**Computed data for films that contain chromium: density of states near the Fermi level, work function, surface energy and mean nearest-neighbour distance**

For 13 films that contain chromium, the table gives the density of states near the Fermi level, work function, surface energy and mean nearest-neighbour distance as calculated with PBEsol in Quantum ESPRESSO 7.5.

| crystal | crystal structure | film | DOS within 0.2 eV of the Fermi level (states/eV per atom) | work function (eV) | surface energy (J/m²) | mean nearest-neighbour distance (Å) |
|---|---|---|---|---|---|---|
| CrTe(10-10) | NiAs type | 10.5 Å | 0.60 | 4.55 | 0.6 | 2.7718 |
| BaCr2As2(101) | I4/mmm | 11.5 Å | 0.72 | 4.06 | 1.1 | 2.5856 |
| CrRu2Si(110) | Heusler | 8.3 Å | 0.95 | 4.79 | 2.7 | 2.4750 |
| Cr2In(110) | I4/mmm | 8.5 Å | 0.75 | 4.71 | 1.6 | 2.3426 |
| Cr3S4(001) | C2/m | 10.4 Å | 0.46 | 5.03 | 1.5 | 2.2738 |
| NbCrAlC(11-20) | P-6m2 | 4.5 Å | 0.87 | 3.84 | 2.7 | 2.1404 |
| Zr2Ti2CrN5(010) | Immm | 4.4 Å | 0.47 | 2.86 | 1.4 | 2.0897 |
| Nb2CrCN2(010) | Imm2 | 6.5 Å | 0.46 | 3.61 | 1.5 | 2.0634 |
| HfTiCrN3(110) | I4mm | 8.6 Å | 0.25 | 3.07 | 1.3 | 2.0204 |
| CrPbO4(010) | Cmmm | 6.7 Å | 0.42 | 5.94 | 0.5 | 1.9468 |
| TaCrO4(100) | Cmmm | 12.9 Å | 0.33 | 4.90 | 1.6 | 1.9088 |
| TiCrO4(100) | Cmmm | 9.6 Å | 0.39 | 6.30 | 0.9 | 1.8469 |
| YCrO4(001) | I4_1/a | 8.4 Å | 0.44 | 4.85 | 0.7 | 1.7950 |

As a tendency, a larger mean nearest-neighbour distance is found together with a higher density of states near the Fermi level. Compared with HfTiCrN3(110), YCrO4(001) has the higher density of states near the Fermi level (0.44 states/eV per atom against 0.25 states/eV per atom), yet its mean nearest-neighbour distance is smaller, at 1.7950 Å against 2.0204 Å. The same holds for NbCrAlC(11-20) and CrTe(10-10): although the density of states near the Fermi level of NbCrAlC(11-20) (0.87 states/eV per atom) is higher than that of CrTe(10-10) (0.60 states/eV per atom), the mean nearest-neighbour distance of NbCrAlC(11-20) (2.1404 Å) is smaller than that of CrTe(10-10) (2.7718 Å). Among these crystals, CrRu2Si(110) has the highest density of states near the Fermi level, at 0.95 states/eV per atom, and HfTiCrN3(110) the lowest density of states near the Fermi level, at 0.25 states/eV per atom.